### Overview of the mean nearest-neighbour distance and surface energy of films that contain magnesium

Using LAMMPS with EAM, I obtained the mean nearest-neighbour distance and surface energy of 9 films that contain magnesium, listed in the table below.

```
crystal	crystal structure	film	mean nearest-neighbour distance (Å)	surface energy (J/m²)
MgZr3(111)	Cu3Au type	10.2 Å	3.0831	1.3
MgPb3(11-20)	P-6m2	7.0 Å	3.2629	0.4
MgAl(001)	P2/m	15.1 Å	2.8681	0.6
MgAu(110)	CsCl type	4.7 Å	2.8023	0.4
MgAg2(110)	C2/m	5.9 Å	2.8218	0.8
MgPb(001)	C2/m	16.1 Å	3.2140	0.5
Mg2Ag5(001)	C2/m	13.2 Å	2.8332	0.9
MgZr(11-20)	R-3m	10.6 Å	3.0061	1.4
MgAl2(010)	Cmmm	12.6 Å	2.8550	0.7
```

The mean nearest-neighbour distance ranges from 2.8023 Å for MgAu(110) to 3.2629 Å for MgPb3(11-20). In this table I see no clear relation between the surface energy and the mean nearest-neighbour distance.